**Films that contain antimony and their calculated work function and density of states near the Fermi level**

The work function and density of states near the Fermi level of 6 films that contain antimony were calculated with PBE+D3(BJ), using CP2K, and are collected in the table. Geometries were taken from a prior relaxation with PBEsol.

| crystal | crystal structure | film | work function (eV) | DOS within 0.2 eV of the Fermi level (states/eV per atom) |
|---|---|---|---|---|
| In5Sb3P2(100) | – | 14 Å, P at the surface | 4.326 | 0.496 |
| AlGa2Sb2As(100) | I-4m2 | 8.0 Å | 4.402 | 0.495 |
| InSb(100) | – | 14 Å, Sb at the surface | 4.312 | 0.477 |
| In5Bi2Sb3(100) | – | 14 Å, Bi at the surface | 4.250 | 0.443 |
| In5Sb3As2(100) | – | 14 Å, As at the surface | 4.175 | 0.433 |
| In2AuSb2(001) | P2/c | 11.4 Å | 4.301 | 0.332 |

Among the entries, the largest work function belongs to AlGa2Sb2As(100), at 4.402 eV, and the smallest to In5Sb3As2(100), at 4.175 eV. For the majority of entries, a higher density of states near the Fermi level is accompanied by a larger work function. The tendency does not hold for In5Sb3P2(100) relative to AlGa2Sb2As(100): with 0.496 states/eV per atom against 0.495 states/eV per atom, In5Sb3P2(100) has the higher density of states near the Fermi level, but its work function of 4.326 eV is smaller than that of AlGa2Sb2As(100), 4.402 eV.